Computed Debye temperature and mean nearest-neighbour distance for a set of crystals that contain cobalt

Here you find 12 crystals that contain cobalt with their Debye temperature and mean nearest-neighbour distance, each calculated with SevenNet-l3i5 in SevenNet.

\begin{tabular}{lrrr}
\hline
crystal & structure & elastic Debye temperature (K) & mean nearest-neighbour distance (Å) \\
\hline
Co3Ni2Pd & P-3m1 & 425 & 2.49 \\
AlGaCoPd & P4mm & 301 & 2.53 \\
CoNi4Ru3 & P2/m & 417 & 2.53 \\
Co3Pd & Imm2 & 360 & 2.48 \\
Cr2FeCoMo2B4 & P2/m & 611 & 2.08 \\
TiIn2Co5N2 & I4/mmm & 377 & 2.10 \\
HfCoPt6 & P4/mmm & 273 & 2.78 \\
CoPd3 & Cu3Au type & 344 & 2.74 \\
CoCu7 & P-6m2 & 357 & 2.54 \\
Al4CoNiRh2 & I4mm & 392 & 2.53 \\
TiCoRuSi6 & Imm2 & 471 & 2.38 \\
CoCu3Ag & Imm2 & 284 & 2.51 \\
\hline
\end{tabular}

You can see a tendency for the Debye temperature to be lower where the mean nearest-neighbour distance is larger. Compare Co3Ni2Pd and TiIn2Co5N2: the mean nearest-neighbour distance is 2.49 Å for Co3Ni2Pd and 2.10 Å for TiIn2Co5N2, while the Debye temperature is 425 K and 377 K. So Co3Ni2Pd has the larger mean nearest-neighbour distance but a higher Debye temperature. Of all entries, HfCoPt6 shows the largest mean nearest-neighbour distance (2.78 Å) and Cr2FeCoMo2B4 the smallest (2.08 Å).